For 13 crystals that contain phosphorus, the transverse speed of sound, elastic constant C12 and minimum optical phonon frequency given here were calculated with PBEsol, using the unnamed code.

```
crystal      structure  transverse speed of sound (km/s)  C12 (GPa)  min. optical phonon at Γ (cm⁻¹)
YSc2InP4        I4/mmm                              3.41         38                             16.6
In6Sb2AsP3        P3m1                              2.14         40                             24.1
Ga2In5P7           R3m                              2.78         45                             32.0
NaCdP           P6_3mc                              2.12         42                             32.1
Ga2In3As3P2        R3m                              2.53         41                             34.3
Ga3In2P5           R3m                              3.06         46                             43.0
In5As2P3         I-4m2                              2.41         28                             44.1
Al4SbAs2P          R3m                              3.22         43                             46.8
Ta2NbP3          P-3m1                              2.97        111                             49.5
Al3CuP2Te2       P-4m2                              2.83         36                             50.3
Sr2Au2AsP        P-6m2                              2.22         66                             56.0
CaCdSn2P4          I-4                              1.97         50                             56.1
Al3AsP2          P-4m2                              3.92         35                             70.8
```

The transverse speed of sound does not follow the elastic constant C12 in any clear way here. For the 3 crystals in the table that contain aluminium, the mean transverse speed of sound comes to 3.32 km/s. The remaining crystals have a mean of 2.56 km/s.

Whether each of these crystals can actually be made is not decided by such calculations, and some exist only on paper.